We calculated the formation energy and band gap of 13 crystals of space group C2 that contain arsenic with PBEsol, using Quantum ESPRESSO. The results are given in the table.

| crystal | formation energy (eV/atom) | band gap (eV) |
|---|---|---|
| Al5As2P3 | −0.52 | 1.367 |
| Al8Ga2SbAs5P4 | −0.41 | 1.095 |
| Al5Ga2As7 | −0.40 | 1.349 |
| Ga5As2P3 | −0.37 | 1.238 |
| Al2GaIn2As5 | −0.31 | 0.650 |
| B5As2P3 | −0.27 | 1.075 |
| Ga2In4As5P | −0.22 | 0.000 |
| In5As2P3 | −0.20 | 0.152 |
| Ga5Sb2AsN2 | −0.12 | 0.000 |
| VZnAs | −0.10 | 0.000 |
| In5As3N2 | −0.04 | 0.000 |
| ZnSiSbAs | −0.03 | 0.299 |
| VInAs | −0.01 | 0.000 |

The formation energy tends to be lower in crystals whose band gap is larger. For ZnSiSbAs and Ga2In4As5P the order is not as expected. ZnSiSbAs has a larger band gap (0.299 eV against 0.000 eV) and a higher formation energy (−0.03 eV/atom against −0.22 eV/atom). The mean band gap is 1.115 eV over the 4 crystals that contain aluminium and 0.307 eV over the remaining ones. Going down the group, the band gap changes without a consistent direction: B5As2P3 1.075 eV, Al5As2P3 1.367 eV, Ga5As2P3 1.238 eV, In5As2P3 0.152 eV. The calculations say nothing about whether each of these crystals can be made. Some are known only on paper.